The minimum optical phonon frequency and density of 11 crystals of three elements appear in the table that follows. They come from calculations with PBEsol, carried out in the unnamed plane-wave code. Unlike the other columns, the mean atomic mass needs no calculation beyond the formula itself.

| crystal | mean atomic mass (u) | min. optical phonon at Γ (cm⁻¹) | density (g/cm³) |
|---|---|---|---|
| SiC3O8 (C2) | 16.01 | 134 | 3.079 |
| Mg2SiO4 (P-3m1) | 20.10 | 145 | 3.184 |
| SrRu2O6 (P-31m) | 42.86 | 105 | 5.302 |
| Ga3AsN4 (P3m1) | 42.51 | −32 | 5.698 |
| ZnCdTe2 (Pmn2_1) | 108.25 | 28 | 5.820 |
| GeSn2N4 (Pm) | 52.30 | −97 | 5.848 |
| Ba2ZrO4 (I4/mmm) | 61.41 | 78 | 6.156 |
| TiCoSb (half-Heusler) | 76.19 | 239 | 7.708 |
| Nb5CN4 (I4/m) | 53.26 | 89 | 8.318 |
| ZrTaN2 (Pmma) | 75.05 | 108 | 11.288 |
| Nb2CuIr (Pmm2) | 110.39 | 75 | 12.114 |

The minimum optical phonon frequency does not follow the mean atomic mass in any obvious way here.

In the table, a negative phonon frequency stands for an imaginary one. An imaginary frequency tells us that the structure is not stable in this form.